The values below are calculated with PET-OMat-S+D3(BJ) in UPET 0.3.1 and cover the layer spacing and energy above the bulk of 11 sheets that contain sulfur.

```
crystal        form  layer spacing (Å)  energy above the bulk (J/m²)
ZrS2       5 layers              5.716                          0.44
GeSeS      4 layers              5.974                          0.34
Bi2S3      2 layers              9.192                          0.32
CdSnS2     3 layers              7.645                          0.33
Ga4Te2SeS  3 layers              8.085                          0.30
PtSnSe3S   2 layers              5.390                          0.51
Sn4TeS7    2 layers              6.044                          0.33
Ga2SeS     3 layers              7.834                          0.31
Pt3Se5S    3 layers              4.936                          0.73
HfS2       3 layers              5.740                          0.43
GeS2       4 layers              5.324                          0.34
```

The layer spacing mostly decreases as the energy above the bulk increases: a higher energy above the bulk usually comes with a smaller layer spacing. ZrS2 departs from this trend: its energy above the bulk is higher than that of GeS2 (0.44 J/m² against 0.34 J/m²), yet its layer spacing is larger (5.716 Å against 5.324 Å). Of all crystals listed, Pt3Se5S shows the highest energy above the bulk, at 0.73 J/m², while Ga4Te2SeS shows the lowest, at 0.30 J/m².